## Maximum zone-centre phonon frequency without LO shift, elastic constant C12, longitudinal speed of sound and density of crystals that contain palladium

All entries are calculated values: the maximum zone-centre phonon frequency without LO shift, elastic constant C12, longitudinal speed of sound and density of 12 crystals that contain palladium, computed with MACE-MPA-0 using MACE.

```
crystal      structure  max. phonon at Γ, no LO shift (cm⁻¹)  C12 (GPa)  longitudinal speed of sound (km/s)  density (g/cm³)
Th2Au3Pd         P-6m2                                   138     141.78                                 3.0           14.170
La3Pd3As4        I-43d                                   160      58.18                                 3.5            7.522
AgAuPd2Sn         P3m1                                   172      84.80                                 3.3           10.786
CuPdSn2           P3m1                                   198      79.84                                 3.6            8.417
Ti4CuPd         P4/mmm                                   241      59.08                                 4.6            5.408
Co2NiPd           R-3m                                   242     141.95                                 5.5            9.568
MnNi6Pd         P4/mmm                                   243     148.74                                 5.8            9.051
In2Ni3Pd         P-6m2                                   243      85.84                                 4.3            8.500
Ni2Pd        CdI2 type                                   257     138.04                                 5.5            9.808
Ni2PdPt            R3m                                   266     157.51                                 4.8           12.888
Zr3Al3Cu2Pd      P-62m                                   297      65.67                                 5.4            6.300
Co3Pd3Si2Ge        P-6                                   353     122.68                                 5.5            8.914
```

Longitudinal speed of sound and maximum zone-centre phonon frequency without LO shift are positively correlated in this set: crystals whose longitudinal speed of sound is higher mostly have a higher maximum zone-centre phonon frequency without LO shift. One exception concerns MnNi6Pd and Zr3Al3Cu2Pd. The longitudinal speed of sound is higher for MnNi6Pd (5.8 km/s) than for Zr3Al3Cu2Pd (5.4 km/s), whereas the maximum zone-centre phonon frequency without LO shift is lower for MnNi6Pd (243 cm⁻¹) than for Zr3Al3Cu2Pd (297 cm⁻¹). These calculations say nothing about whether all of the crystals can be made, and some exist only on paper.